Calculated Fermi velocity and density of states near the Fermi level for 9 crystals that contain platinum are tabulated here. Method: LDA (VWN), program: FLEUR MaX-R8.1. Before these runs, all structures were relaxed using PBEsol.

| crystal | structure | mean Fermi velocity (×10⁵ m/s) | DOS within 0.2 eV of the Fermi level (states/eV per atom) |
|---|---|---|---|
| NiPtMo2 | Pmmm | 3.57 | 0.82 |
| CdPtS2 | P4/mmm | 8.76 | 0.33 |
| Al2CoPt | P4/mmm | 4.32 | 0.51 |
| AlCuPt | P3m1 | 7.04 | 0.44 |
| NiCu2Pt | C2/m | 4.60 | 0.61 |
| CuAgPtSn | F-43m | 9.72 | 0.34 |
| CuAgPt | P3m1 | 8.63 | 0.35 |
| Ni2Pt | CdI2 type | 2.80 | 1.64 |
| FeNiPdPt | Pmmm | 3.03 | 0.96 |

Crystals with a higher Fermi velocity mostly have a lower density of states near the Fermi level. Not every pair follows this. For NiCu2Pt the Fermi velocity is 4.60 ×10⁵ m/s, for Al2CoPt it is 4.32 ×10⁵ m/s, yet the density of states near the Fermi level of NiCu2Pt, at 0.61 states/eV per atom, is higher than the 0.51 states/eV per atom of Al2CoPt. The density of states near the Fermi level spans 0.33 states/eV per atom (CdPtS2) to 1.64 states/eV per atom (Ni2Pt).